### Crystals that contain tantalum and their computed band gap, formation energy and effective electron mass

The values of band gap, formation energy and effective electron mass below were calculated, not measured. They cover 8 crystals that contain tantalum and were obtained with LDA in SIESTA.

| crystal | band gap (eV) | formation energy (eV/atom) | electron mass (mₑ) |
|---|---|---|---|
| BaSrScTaO6 (F-43m) | 3.046 | -3.728 | 0.51 |
| Cs3TaNb2O9 (P4mm) | 1.433 | -2.934 | 0.45 |
| TaCuO3 (R-3c) | 0.830 | -2.429 | 0.55 |
| CaTaNO2 (P4mm) | 1.116 | -2.842 | 0.50 |
| TaBiC2 (R3m) | 0.711 | 0.801 | 0.58 |
| K2TaNbO6 (Fm-3m) | 1.679 | -3.159 | 0.36 |
| TaVWMoO11 (R3m) | 1.340 | -2.543 | 0.68 |
| TaSn2SbO6 (Pmm2) | 0.800 | -1.950 | 0.53 |

The band gap and the formation energy tend to move in opposite directions. TaVWMoO11 and CaTaNO2 go against the tendency. The band gap is larger for TaVWMoO11, at 1.340 eV against 1.116 eV. Its formation energy is still higher, at -2.543 eV/atom against -2.842 eV/atom.